Calculations with PET-OMAD-S in UPET gave the mean nearest-neighbour distance and transverse speed of sound of 15 crystals of two elements. The table below shows the results. The mean atomic mass is not a calculated result. It follows from the chemical formula.

| crystal | structure | mean nearest-neighbour distance (Å) | transverse speed of sound (km/s) | mean atomic mass (u) |
|---|---|---|---|---|
| K2S | antifluorite | 3.18 | 2.4 | 36.8 |
| Si3Ge | P-4m2 | 2.37 | 3.9 | 39.2 |
| TiSe | WC type | 2.57 | 3.7 | 63.4 |
| Ru3Si2 | P-3m1 | 2.41 | 2.8 | 71.9 |
| YZn | CsCl type | 3.05 | 2.3 | 77.1 |
| LaS | rock salt | 2.91 | 2.3 | 85.5 |
| AgSe3 | Im-3m | 2.73 | 1.7 | 86.2 |
| TaO | Pm-3m | 2.09 | 3.3 | 98.5 |
| CsBr | CsCl type | 3.67 | 1.4 | 106.4 |
| In2Pd | antifluorite | 2.75 | 1.5 | 112.0 |
| SrI2 | fluorite | 3.42 | 1.3 | 113.8 |
| LaY | P4/mmm | 3.48 | 1.4 | 113.9 |
| Al3Pt5 | Cmmm | 2.60 | 2.2 | 132.0 |
| Ta4W5 | P-3m1 | 2.72 | 2.0 | 182.6 |
| IrPb | NiAs type | 2.77 | 1.6 | 199.7 |

Most crystals with a higher transverse speed of sound show a smaller mean nearest-neighbour distance. Compare K2S and AgSe3. The transverse speed of sound is 2.4 km/s for K2S and 1.7 km/s for AgSe3. The mean nearest-neighbour distance is 3.18 Å for K2S and 2.73 Å for AgSe3. So K2S has the higher transverse speed of sound but the larger mean nearest-neighbour distance.